# Calculated effective electron masses for crystals of space group R3m that contain phosphorus

For 16 crystals of space group R3m that contain phosphorus I calculated the effective electron masses with PBE, using CP2K, and collected the results below. Before these calculations, the structures had been relaxed with PBEsol. The mean atomic mass is simply taken from each formula and isn't part of the calculated results.

```
crystal      electron mass (mₑ)  mean atomic mass (u)
Ga5As4P                   0.043                    68
GaIn6P7                   0.065                    70
Al4In3As4P3               0.090                    60
Ga5As2P3                  0.094                    59
Ga3InP4                   0.114                    56
Ga5AsP4                   0.195                    55
K3Li3AsP                  0.200                    31
Al8Sb3AsP4                0.253                    49
Al2AsP                    0.319                    40
Al5As4P                   0.322                    47
Al5As2P3                  0.337                    38
Al4InP5                   0.341                    38
Al3InAs2P2                0.342                    51
Al2Ga3P5                  0.382                    42
AlGa4P5                   0.416                    46
Ca3AsPO8                  0.527                    27
```

Of all the crystals here, Ga5As4P has the smallest effective electron mass, 0.043 mₑ, and Ca3AsPO8 the largest, 0.527 mₑ. There is a rough inverse trend. A larger effective electron mass usually comes with a lower mean atomic mass. Al3InAs2P2 and K3Li3AsP go against this. Al3InAs2P2 has the larger effective electron mass of the two (0.342 mₑ against 0.200 mₑ), yet its mean atomic mass is higher: 51 u against 31 u. 9 of the crystals contain aluminium. Their effective electron mass averages 0.311 mₑ, while the others come to 0.177 mₑ.